Please find below the maximum atomic spin moments of 19 crystals that contain manganese, which I calculated with PBEsol in GPAW 26.7.0. The calculations used crystal structures that had previously been relaxed with rev-vdW-DF2. Unlike the other columns, the mean atomic mass is taken from the formula rather than from the calculations.

| crystal | structure | mean atomic mass (u) | max. spin moment of an atom (μB) |
|---|---|---|---|
| MnCl2 | R-3m | 42 | 4.301 |
| MnGeCl6 | R3 | 43 | 4.267 |
| MnGe3Se3S | Pm | 68 | 4.251 |
| MnWP2Br2 | P-6m2 | 77 | 4.227 |
| MnNiP2S6 | C2 | 37 | 3.962 |
| Mn2As3P2Cl3 | P31m | 50 | 3.877 |
| MnBiO3 | R3m | 62 | 3.584 |
| MnFeBr6 | R3 | 74 | 3.560 |
| MnZnO2 | P4mm | 38 | 3.441 |
| Mn2PBr | P3m1 | 55 | 3.415 |
| Mn2PBr | R3m | 55 | 3.410 |
| MnBiO3 | cubic perovskite | 62 | 3.328 |
| Mn2AsBr | R3m | 66 | 3.156 |
| Mn2SbBr | R3m | 78 | 3.005 |
| Mn2BiBr | R3m | 100 | 2.958 |
| MnBiSO2 | Pmm2 | 66 | 2.914 |
| MnS2 | Fd-3m | 40 | 2.732 |
| MnTeS | P-6m2 | 72 | 1.731 |
| MnS2 | Pa-3 | 40 | 1.094 |

Of the crystals in the table, MnCl2 has the largest maximum atomic spin moment, at 4.301 μB, and MnS2 (Pa-3) has the smallest maximum atomic spin moment, at 1.094 μB. The maximum atomic spin moment does not follow the mean atomic mass in any clear way here. The 3 crystals that contain chlorine have a mean maximum atomic spin moment of 4.148 μB, the others one of 3.173 μB. The maximum atomic spin moment decreases steadily down the group in the series Mn2PBr (R3m) 3.410 μB, Mn2AsBr 3.156 μB, Mn2SbBr 3.005 μB, Mn2BiBr 2.958 μB.